Computed ionisation energy, electron affinity and minimum direct gap of selected films with (11-20) faces

Using SIESTA at the vdW-DF level, we calculated the ionisation energy, electron affinity and minimum direct gap of 7 films with (11-20) faces. The values are listed below. Each crystal structure was first relaxed with PBE, and the calculations were then performed on the relaxed structures.

| crystal | crystal structure | film | ionisation energy (eV) | electron affinity (eV) | minimum direct gap (eV) |
|---|---|---|---|---|---|
| Al2PN(11-20) | R3m | 5.2 Å | 5.23 | 4.291 | 0.94 |
| AlBN2(11-20) | P3m1 | 5.7 Å | 5.18 | 2.816 | 2.37 |
| SiC(11-20) | P-6m2 | 7.7 Å | 5.30 | 4.310 | 1.10 |
| Ga2In3As4P(11-20) | R3m | 4.2 Å | 5.24 | 3.564 | 1.89 |
| Ga2SbP(11-20) | R3m | 6.2 Å | 4.87 | 4.612 | 0.43 |
| PbSbAsO6(11-20) | P312 | 10.4 Å | 7.25 | 4.800 | 2.45 |
| LiTaO3(11-20) | R3c | 7.8 Å | 7.07 | 4.054 | 3.02 |

If the crystals are compared in pairs, the one with the larger minimum direct gap usually also has the higher ionisation energy. AlBN2(11-20) and SiC(11-20) go against this tendency. The minimum direct gap is larger for AlBN2(11-20) (2.37 eV) than for SiC(11-20) (1.10 eV), whereas the ionisation energy of AlBN2(11-20), 5.18 eV, is lower than that of SiC(11-20), 5.30 eV. At the top of the range for minimum direct gap is LiTaO3(11-20), with 3.02 eV. At the bottom is Ga2SbP(11-20), with 0.43 eV.